### Change in volume per atom and distance to the site's neighbours of point defects in crystals that contain indium

The table lists change in volume per atom and distance to the site's neighbours for 14 point defects in crystals that contain indium. All values were calculated with r2SCAN in VASP 6.6.1.

| crystal | crystal structure | defect | change in volume (%) | mean distance to neighbours (Å) |
|---|---|---|---|---|
| Sc5InN6 | P-3m1 | 16.7% Si | 10.4 | 2.812 |
| Ga3InN4 | P3m1 | 16.7% Sn | 5.0 | 2.169 |
| Sc3InN2 | P6_3/mmc | As-doped, cell of 36 atoms | 3.7 | 2.516 |
| InTe | rock salt | I-doped, cell of 32 atoms | 1.7 | 3.252 |
| AlIn3As2P2 | Cmm2 | Sn-doped, cell of 32 atoms | 1.6 | 2.704 |
| AlInO3 | R32 | 25% Sn | 1.6 | 2.221 |
| In2B3N5 | Imm2 | 10% C | 0.7 | 1.703 |
| MgIn7 | Fm-3m | Cd-doped, cell of 32 atoms | 0.4 | 3.322 |
| GaIn4As5 | R3m | Cd-doped, cell of 30 atoms | -0.3 | 2.624 |
| In2Pt | antifluorite | Ir-doped, cell of 24 atoms | -0.3 | 2.746 |
| YSc2InN4 | P2/m | 12.5% O | -0.4 | 2.362 |
| Al3InSb3As | R3m | Hg-doped, cell of 32 atoms | -0.5 | 2.758 |
| InAs | zinc blende | Au-doped, cell of 32 atoms | -0.6 | 2.517 |
| CaIn2Si2 | P4mm | 25% Mg | -1.9 | 3.021 |

In this table the distance to the site's neighbours neither rises nor falls with the change in volume per atom in any clear way. The distance to the site's neighbours of Cd-doped MgIn7 is the largest here, at 3.322 Å. That of In2B3N5 with 10% C is the smallest, at 1.703 Å. Averaged over the 5 crystals that contain nitrogen, the distance to the site's neighbours is 2.312 Å. Over all other crystals it is 2.796 Å.